# Computed surface energy and ionisation energy of films that contain arsenic

The table lists surface energy and ionisation energy for 7 films that contain arsenic, all calculated with PBE in SIESTA.

```
crystal	crystal structure	film	surface energy (J/m²)	ionisation energy (eV)
ZnPtAs2(11-20)	R3m	4.1 Å	0.332	4.74
GaBAs2(11-20)	P3m1	9.3 Å	0.279	4.83
GaIn3As4(11-20)	R3m	8.6 Å	0.448	4.89
AlGaSbAs(11-20)	P3m1	6.3 Å	0.490	4.96
AlGaInAs3(100)	Imm2	4.2 Å	0.485	5.07
AlInAsP(11-20)	R3m	8.2 Å	0.545	5.23
Al6As5P(10-10)	P31m	12.1 Å	0.687	5.35
```

In surface energy, the table spanned 0.279 J/m² (GaBAs2(11-20)) to 0.687 J/m² (Al6As5P(10-10)). On the whole, a higher ionisation energy went with a higher surface energy in this table. The comparison of GaBAs2(11-20) with ZnPtAs2(11-20) ran the other way. With 4.83 eV against 4.74 eV, GaBAs2(11-20) had the higher ionisation energy, yet its surface energy of 0.279 J/m² was lower than the 0.332 J/m² of ZnPtAs2(11-20). The 4 crystals that contain aluminium had a mean surface energy of 0.552 J/m², the others one of 0.353 J/m².